The electron affinity, band gap and ionisation energy of 18 sheets that contain tellurium were calculated with HSE06, using VASP, and are given in the table. Structures were relaxed beforehand with rev-vdW-DF2.

```
crystal                             form  electron affinity (eV)  band gap (eV)  ionisation energy (eV)
PbBi2Te4   parallel, Te over a deeper Te                    4.34           0.96                     5.3
VTe2                        single layer                    4.60           0.64                     5.2
MoTe2                       single layer                    3.58           1.63                     5.2
GeBi2Te4                        2 layers                    4.18           0.99                     5.2
Sb4Te3Se3                       2 layers                    4.56           0.57                     5.1
Sb2Te2Se                        2 layers                    4.58           0.49                     5.1
SnSb2Te4                    single layer                    4.23           0.82                     5.0
FeTe2C2N2                   single layer                    2.72           2.33                     5.0
WMoTe4                          3 layers                    3.71           1.31                     5.0
ZnBi2Te4                        2 layers                    4.31           0.68                     5.0
GeTe                        single layer                    4.44           0.53                     5.0
WTe2                            2 layers                    3.51           1.46                     5.0
PbSb2Te4                        2 layers                    4.32           0.64                     5.0
GeSb2Te4                        2 layers                    4.14           0.62                     4.8
Ge4Te2SeS                       2 layers                    3.64           1.02                     4.7
Pb2TeSe                     single layer                    3.29           1.34                     4.6
Ge2TeSe                     single layer                    3.50           0.91                     4.4
Sn2TeSe                     single layer                    3.48           0.68                     4.2
```

The band gap of FeTe2C2N2, 2.33 eV, is the largest in the table. That of Sb2Te2Se, 0.49 eV, is the smallest. Band gap tends to be smaller where electron affinity is larger. One exception: the electron affinity of PbBi2Te4 is larger than that of GeSb2Te4, 4.34 eV against 4.14 eV, yet its band gap, 0.96 eV, is larger than 0.62 eV. The 5 crystals that contain antimony have a mean band gap of 0.63 eV, the rest 1.11 eV.